For 10 crystals that contain oxygen we calculated the elastic constant C11 and bulk modulus with PBE in the unnamed code, and the results are in the table below.

<table>
<tr><th>crystal</th><th>structure</th><th>C11 (GPa)</th><th>bulk modulus (GPa)</th></tr>
<tr><td>CsYWMoO8</td><td>P3m1</td><td>58.0</td><td>19</td></tr>
<tr><td>HfTi2Pb3O9</td><td>P4mm</td><td>184.3</td><td>60</td></tr>
<tr><td>CaLaBi2O6</td><td>Fm-3m</td><td>229.8</td><td>112</td></tr>
<tr><td>La2Si3N4O3</td><td>P-42_1m</td><td>274.1</td><td>149</td></tr>
<tr><td>MgO</td><td>rock salt</td><td>267.3</td><td>149</td></tr>
<tr><td>MgBe3O4</td><td>I-42m</td><td>277.3</td><td>178</td></tr>
<tr><td>LaTi2AuO6</td><td>P4/mmm</td><td>307.1</td><td>185</td></tr>
<tr><td>HfAl2PbO6</td><td>P4/mmm</td><td>327.4</td><td>192</td></tr>
<tr><td>HfAl2SnO6</td><td>P4/mmm</td><td>332.2</td><td>192</td></tr>
<tr><td>SiGeO4</td><td>P-42_1m</td><td>317.7</td><td>234</td></tr>
</table>

There is a rough trend that the elastic constant C11 is higher where the bulk modulus is higher. SiGeO4 and HfAl2SnO6 go the other way. Although the bulk modulus of SiGeO4 (234 GPa) is higher than that of HfAl2SnO6 (192 GPa), the elastic constant C11 of SiGeO4 (317.7 GPa) is lower than that of HfAl2SnO6 (332.2 GPa).